This table covers 10 point defects in crystals that contain mercury. For each, the defect formation energy, gap between filled and empty levels and outward shift of the neighbours were computed with r2SCAN. The unnamed code was used.

```
crystal        crystal structure                                               defect  defect formation energy (eV)  gap between filled and empty levels (eV)  mean outward shift of neighbours (Å)
ZnHg2TeS2                   Imm2                  Te-on-Zn antisite, cell of 30 atoms                          3.21                                     0.103                                  0.56
ZnCd3HgSe5                    Cm           Cd vacancy (site 2 of 4), cell of 39 atoms                          3.46                                     0.000                                 -0.24
CdHgTeSe                    P3m1                         Hg vacancy, cell of 35 atoms                          2.07                                     0.000                                 -0.15
Ag2HgSiTe2Se2                 C2                  Se-on-Si antisite, cell of 32 atoms                          2.20                                     0.528                                  0.23
HgP4                      P2_1/c                         Hg vacancy, cell of 39 atoms                          1.59                                     0.000                                 -0.22
Ga2HgSe4                     I-4    Hg-on-Ga antisite (site 1 of 2), cell of 35 atoms                          2.35                                     0.000                                  0.22
Zn3Hg2S5                     R3m            S vacancy (site 2 of 5), cell of 29 atoms                          4.08                                     0.897                                 -0.20
Cd3HgTe2SeS                   Cm                         Se vacancy, cell of 31 atoms                          2.07                                     0.996                                 -0.17
MgIn4HgS8                  F-43m  S vacancy (next to 1 Hg and 3 In), cell of 27 atoms                          1.57                                     1.853                                 -0.27
ZnHg3Te2Se2                   Cm                  Te-on-Zn antisite, cell of 32 atoms                          2.25                                     0.105                                  0.25
```

The Hg vacancy in HgP4 and the S vacancy in MgIn4HgS8 have nearly the same defect formation energy: 1.59 eV and 1.57 eV. Their gap between filled and empty levels differs clearly, 0.000 eV against 1.853 eV. A clear link between defect formation energy and gap between filled and empty levels is not seen here. Averaged over the 4 crystals that contain sulfur, the gap between filled and empty levels is 0.962 eV. Averaged over the others, it is 0.106 eV.

Neutral defects are considered. The energies are for atoms exchanged with the pure elements.